## Point defects in crystals that contain oxygen: gap between filled and empty levels and maximum atomic spin moment

The values of gap between filled and empty levels and maximum atomic spin moment shown here for 15 point defects in crystals that contain oxygen were obtained from calculations with r2SCAN+D3(BJ), run in the unnamed code. Before these calculations, all structures were relaxed with r2SCAN.

| crystal | crystal structure | defect | gap between filled and empty levels (eV) | max. spin moment of an atom (μB) |
|---|---|---|---|---|
| Ba2LaNbO6 | C2/m | 16.7% Sn | 0.00 | 0.1 |
| Al3GaO6 | Cm | Ge-doped, cell of 40 atoms | 0.58 | 0.2 |
| CsBe2BO3F2 | R32 | P-doped, cell of 36 atoms | 1.94 | 0.2 |
| Li3BiO4 | P2/c | 4.17% F | 0.40 | 0.2 |
| MgZn5O6 | Cm | Ag-doped, cell of 36 atoms | 0.00 | 0.3 |
| Hf3Ti3N4O6 | Amm2 | P-doped, cell of 48 atoms | 0.71 | 0.3 |
| HfO2 | P2_1/c | Cd-doped, cell of 24 atoms | 0.03 | 0.5 |
| LiNbO3 | R3c | N-doped, cell of 40 atoms | 1.14 | 0.6 |
| Nb2Cu3O8 | P-1 | Mo-doped, cell of 26 atoms | 0.00 | 0.7 |
| MgGeSnO5 | Amm2 | N-doped, cell of 48 atoms | 2.01 | 0.7 |
| VSeO4 | P2_1/c | Se vacancy, cell of 47 atoms | 0.17 | 0.7 |
| Hf2TiVO8 | Cm | V-on-Hf antisite (site 2 of 2), cell of 36 atoms | 0.73 | 0.8 |
| TaNbAl2O8 | Pnc2 | Ta vacancy, cell of 47 atoms | 0.83 | 1.1 |
| LuVO4 | I4_1/amd | V vacancy, cell of 35 atoms | 0.00 | 1.1 |
| HfTi2VO8 | Pm | O vacancy (site 4 of 8), cell of 23 atoms | 0.06 | 1.3 |

Sorting the crystals by maximum atomic spin moment does not bring any clear order into their gaps between filled and empty levels.